Calculated surface energy and mean nearest-neighbour distance of films with (0001) faces that contain oxygen

For 9 films with (0001) faces that contain oxygen, the table gives the surface energy and mean nearest-neighbour distance as calculated with SevenNet-0 in SevenNet.

| crystal | crystal structure | film | surface energy (J/m²) | mean nearest-neighbour distance (Å) |
|---|---|---|---|---|
| Eu2O3(0001) | P-3m1 | 11.9 Å | 0.525 | 2.36 |
| Sc2O3(0001) | P-3m1 | 11.1 Å | 0.394 | 2.12 |
| SnO2(0001) | P3_121 | 6.4 Å | 0.705 | 2.00 |
| LiTaO3(0001) | R-3 | 19.3 Å | 0.267 | 1.97 |
| MgSiO3(0001) | R-3 | 9.1 Å | 0.981 | 1.82 |
| AlGaO3(0001) | R-3 | 4.4 Å | 1.000 | 1.82 |
| Al2O3(0001) | R-3c | 10.8 Å | 1.530 | 1.82 |
| GeO2(0001) | P3_221 | 7.7 Å | 0.799 | 1.77 |
| SiO2(0001) | P3_221 | 9.2 Å | 2.207 | 1.60 |

The mean nearest-neighbour distance ranges from 1.60 Å for SiO2(0001) to 2.36 Å for Eu2O3(0001). In most cases, the crystal with the larger mean nearest-neighbour distance has the lower surface energy. Eu2O3(0001) departs from this trend: its mean nearest-neighbour distance is larger than that of LiTaO3(0001) (2.36 Å against 1.97 Å), yet its surface energy is higher (0.525 J/m² against 0.267 J/m²).